Values of outward shift of the neighbours and maximum shift of a host atom for sulfur vacancies

With GFN1-xTB in tblite, the outward shift of the neighbours and maximum shift of a host atom were calculated for 11 sulfur vacancies, and the table collects the results.

```
crystal,crystal structure,defect,mean outward shift of neighbours (Å),max. shift of a host atom (Å)
WMoS4,P-3m1,"S vacancy (site 1 of 4), cell of 47 atoms",-0.06,0.07
Nb3S4,P6_3/m,"S vacancy (6-fold site), cell of 27 atoms",-0.07,0.08
W4Se5S3,Cm,"S vacancy (site 3 of 3), cell of 23 atoms",-0.06,0.11
NbW3S8,P-6m2,"S vacancy (site 3 of 4), cell of 35 atoms",-0.10,0.12
TaW3SeS7,P3m1,"S vacancy (site 2 of 7), cell of 35 atoms",-0.11,0.12
WMoSeS3,P3m1,"S vacancy (site 3 of 6), cell of 35 atoms",-0.11,0.12
W3MoS8,Imm2,"S vacancy (site 4 of 4), cell of 23 atoms",-0.07,0.13
NbW2MoS8,P3m1,"S vacancy (site 8 of 8), cell of 35 atoms",-0.12,0.14
NbMoS4,P-6m2,"S vacancy (next to 3 Mo), cell of 23 atoms",-0.10,0.15
W2Mo2Se5S3,P3m1,"S vacancy (site 3 of 3), cell of 35 atoms",-0.15,0.19
PtS2,–,"S vacancy, sheet, cell of 35 atoms",-0.17,0.21
```

On the whole, the outward shift of the neighbours falls as the maximum shift of a host atom rises, though not in every case. The tendency does not hold for the S vacancy in W3MoS8 and the S vacancy in NbW3S8: the maximum shift of a host atom of the S vacancy in W3MoS8 is larger (0.13 Å against 0.12 Å), but its outward shift of the neighbours, −0.07 Å, is larger than that of the S vacancy in NbW3S8, −0.10 Å.